Consider the following 12 films with (100) faces. Their electron affinity, surface energy and mean nearest-neighbour distance were calculated using Quantum ESPRESSO at the PBE level, and the results are given in the table.

| crystal | crystal structure | film | electron affinity (eV) | surface energy (J/m²) | mean nearest-neighbour distance (Å) |
|---|---|---|---|---|---|
| ZrO2(100) | Pca2_1 | 8.0 Å | 3.396 | 1.07 | 2.02 |
| ZnSnO3(100) | C2/m | 19.0 Å | 5.537 | 0.60 | 1.98 |
| GeO2(100) | rutile | 15.6 Å | 6.588 | 0.80 | 1.88 |
| Mg3Zn2O5(100) | C2/m | 13.1 Å | 3.915 | 2.30 | 2.03 |
| Zn5TeSe4(100) | I-4m2 | 4.1 Å | 3.430 | 0.22 | 2.42 |
| CdSiO3(100) | C2/m | 6.7 Å | 4.678 | 0.08 | 1.77 |
| ZnSiO3(100) | C2/m | 5.9 Å | 4.052 | -0.45 | 1.73 |
| YNbO4(100) | P2_1 | 10.4 Å | 3.920 | 0.85 | 2.00 |
| SrHfO3(100) | I4/mcm | 5.8 Å | 1.831 | 1.03 | 2.10 |
| TiO2(100) | rutile | 4.6 Å | 4.757 | 0.55 | 1.82 |
| Zn5TeSe2S2(100) | I-4m2 | 8.1 Å | 3.776 | 0.29 | 2.39 |
| ZrHfO4(100) | I-4m2 | 4.0 Å | 2.801 | 0.80 | 2.01 |

The mean nearest-neighbour distance and the electron affinity broadly move in opposite directions: the crystals with a larger mean nearest-neighbour distance are, for the most part, those with a smaller electron affinity. Compare ZnSnO3(100) with ZnSiO3(100): ZnSnO3(100) has the larger mean nearest-neighbour distance, 1.98 Å as against 1.73 Å, and yet its electron affinity (5.537 eV) is larger than that of ZnSiO3(100) (4.052 eV). The largest electron affinity in the table belongs to GeO2(100), at 6.588 eV, and the smallest to SrHfO3(100), at 1.831 eV.